Calculations with mBJ in VASP 6.6.1 give the minimum direct gaps of 9 crystals of four elements, collected in the table. Prior relaxation of the structures used PBE. The mean atomic mass requires no calculation, as the formula determines it.

\begin{tabular}{lrrr}
\hline
crystal & structure & mean atomic mass (u) & minimum direct gap (eV) \\
\hline
Zn3Si2GeN6 & P31m & 34.08 & 0.6 \\
Bi4PIO4 & C2/m & 105.78 & 1.0 \\
TiPt2SnS8 & C2/m & 67.77 & 1.3 \\
GaIn2BiSe6 & R3 & 98.22 & 1.5 \\
ZrHf2GeO8 & Pmm2 & 54.07 & 2.3 \\
Ca2ZrHfS6 & R3 & 54.22 & 2.3 \\
K2CdAu4S4 & Ibam & 100.61 & 3.0 \\
LiAlW2O8 & P2 & 44.13 & 4.2 \\
K2ZrZnO4 & F-43m & 37.35 & 5.0 \\
\hline
\end{tabular}

The mean atomic mass varies without a discernible dependence on the minimum direct gap. The largest minimum direct gap belongs to K2ZrZnO4 (5.0 eV), the smallest to Zn3Si2GeN6 (0.6 eV). These results say nothing about the synthesis of the crystals, and several of them exist only as computed structures.